## Densities of states near the Fermi level of crystals of space group P4/nmm

Listed below are 10 crystals of space group P4/nmm with their densities of states near the Fermi level, as computed with PBE in FLEUR. The mean atomic mass is not a result of the calculations. It follows from the chemical formula.

```json
[
  {"crystal": "TiPdGe", "mean atomic mass (u)": 75.6, "DOS within 0.2 eV of the Fermi level (states/eV per atom)": 0.838},
  {"crystal": "VMnP", "mean atomic mass (u)": 45.6, "DOS within 0.2 eV of the Fermi level (states/eV per atom)": 0.766},
  {"crystal": "LaIr2As2", "mean atomic mass (u)": 134.6, "DOS within 0.2 eV of the Fermi level (states/eV per atom)": 0.572},
  {"crystal": "ZrPdP2", "mean atomic mass (u)": 64.9, "DOS within 0.2 eV of the Fermi level (states/eV per atom)": 0.531},
  {"crystal": "ZrPtP2", "mean atomic mass (u)": 87.1, "DOS within 0.2 eV of the Fermi level (states/eV per atom)": 0.492},
  {"crystal": "ZrNiP2", "mean atomic mass (u)": 53.0, "DOS within 0.2 eV of the Fermi level (states/eV per atom)": 0.439},
  {"crystal": "NbCrN", "mean atomic mass (u)": 53.0, "DOS within 0.2 eV of the Fermi level (states/eV per atom)": 0.384},
  {"crystal": "AlRuN", "mean atomic mass (u)": 47.4, "DOS within 0.2 eV of the Fermi level (states/eV per atom)": 0.365},
  {"crystal": "Cu2Sb", "mean atomic mass (u)": 83.0, "DOS within 0.2 eV of the Fermi level (states/eV per atom)": 0.318},
  {"crystal": "MgAgSb", "mean atomic mass (u)": 84.6, "DOS within 0.2 eV of the Fermi level (states/eV per atom)": 0.296}
]
```

The density of states near the Fermi level ranges from 0.296 states/eV per atom for MgAgSb to 0.838 states/eV per atom for TiPdGe. For these crystals, the density of states near the Fermi level and the mean atomic mass appear unrelated. The series ZrNiP2 0.439 states/eV per atom, ZrPdP2 0.531 states/eV per atom, ZrPtP2 0.492 states/eV per atom replaces one element by heavier members of its group, but the density of states near the Fermi level changes direction along it.